# Calculated lattice parameter a and minimum direct gap of crystals of space group P6_3mc

GPAW 26.7.0 was used with PBE+D3 to calculate the lattice parameter a and minimum direct gap of the 8 crystals of space group P6_3mc tabulated below. Mean atomic masses are included for reference and are derived from the formulae, not from the calculations.

| crystal | mean atomic mass (u) | a (Å) | minimum direct gap (eV) |
|---|---|---|---|
| GaTe | 98.66 | 4.12 | 0.4 |
| In2SeS | 85.17 | 3.98 | 0.5 |
| GaSe | 74.35 | 3.81 | 0.7 |
| MgZnSe2 | 61.91 | 4.09 | 1.7 |
| SnS2 | 60.94 | 3.68 | 1.5 |
| GaS | 50.89 | 3.63 | 1.5 |
| ZnS | 48.72 | 3.80 | 2.2 |
| SiC | 20.05 | 3.09 | 3.1 |

As a rule, though not without exception, a larger lattice parameter a is accompanied by a higher mean atomic mass in this set. The trend does not hold for MgZnSe2 and In2SeS. Although MgZnSe2 has the larger lattice parameter a of the two (4.09 Å versus 3.98 Å), its mean atomic mass of 61.91 u is lower than that of In2SeS (85.17 u). GaTe and MgZnSe2 have nearly the same lattice parameter a (4.12 Å and 4.09 Å) but clearly different values of mean atomic mass (98.66 u and 61.91 u).